I ran MACE-MPA-0 calculations in MACE for 10 crystals of space group Pmmm, and the table gives the volume per atom and density that came out of them. The mean atomic mass is not a result of the calculations. It follows from the formula.

| crystal | volume per atom (Å³) | mean atomic mass (u) | density (g/cm³) |
|---|---|---|---|
| Hf4CO3 | 12.00 | 96.75 | 13.4 |
| FeCoNi2Pd2Pt2 | 13.58 | 104.40 | 12.8 |
| Hf3VN4 | 11.13 | 80.31 | 12.0 |
| Al2NiPt | 13.27 | 76.93 | 9.6 |
| BaZrHfPbO6 | 14.90 | 71.02 | 7.9 |
| HfGe3O8 | 10.51 | 43.70 | 6.9 |
| MnCdO2 | 12.69 | 49.84 | 6.5 |
| ZrNbSi2 | 16.89 | 60.08 | 5.9 |
| CaPdSO | 17.50 | 48.64 | 4.6 |
| ScVB4 | 8.80 | 23.19 | 4.4 |

The density ranges from 4.4 g/cm³ for ScVB4 to 13.4 g/cm³ for Hf4CO3. On the whole, the density is higher where the mean atomic mass is higher, though not in every case.

ZrNbSi2 and HfGe3O8 go against this: with 60.08 u against 43.70 u, ZrNbSi2 has the higher mean atomic mass, while its density (5.9 g/cm³) is lower than that of HfGe3O8 (6.9 g/cm³). I find ZrNbSi2 less dense than HfGe3O8 even though its atoms are heavier. Each atom occupies 16.89 Å³, against 10.51 Å³ in HfGe3O8, and this outweighs the extra mass.